**Calculated band gaps of crystals that contain titanium**

This table holds calculated band gaps for 16 crystals that contain titanium. The calculations used GLLB-SC and were run in GPAW. The crystal structures were relaxed beforehand with PBEsol. The mean atomic mass is not a calculated result. It follows from the formula. The calculations say nothing about whether each crystal can be made. Some of them exist only on paper.

| crystal | structure | mean atomic mass (u) | band gap (eV) |
|---|---|---|---|
| Ti4PdPt3Ge4 | P-43m | 98 | 1.24 |
| TiCoSb | half-Heusler | 76 | 1.43 |
| TiSnPb2O6 | P4mm | 68 | 3.83 |
| ZrTiPb2O6 | R3m | 65 | 4.36 |
| PbTiO3 | R3m | 61 | 3.60 |
| Ti4TeS7 | R3m | 45 | 0.36 |
| CaTi2PbO6 | P4mm | 44 | 3.53 |
| Sr3ZrTi2O9 | P-3m1 | 40 | 4.50 |
| TiSnO4 | I-4m2 | 38 | 4.60 |
| Zr3TiO8 | Immm | 37 | 4.91 |
| ZrTiO4 | Pmc2_1 | 34 | 5.06 |
| SrCaTi2O6 | I-42m | 32 | 4.31 |
| TiGeO4 | P6_3mc | 31 | 7.04 |
| Ti3GeO8 | C222 | 29 | 4.59 |
| TiO2 | P3_121 | 27 | 5.86 |
| MgTiO3 | R-3 | 24 | 6.02 |

Where the mean atomic mass is higher, the band gap is mostly smaller. Compare TiSnPb2O6 with Ti4TeS7. The mean atomic mass is 68 u for TiSnPb2O6 and 45 u for Ti4TeS7. The band gap is 3.83 eV for TiSnPb2O6 and 0.36 eV for Ti4TeS7, so TiSnPb2O6 has the larger band gap despite its higher mean atomic mass.

TiGeO4 and Ti4TeS7 mark the two ends of the band gap range. The value is 7.04 eV for TiGeO4 and 0.36 eV for Ti4TeS7. Splitting the table, the 13 crystals that contain oxygen average 4.79 eV in band gap. The others average 1.01 eV.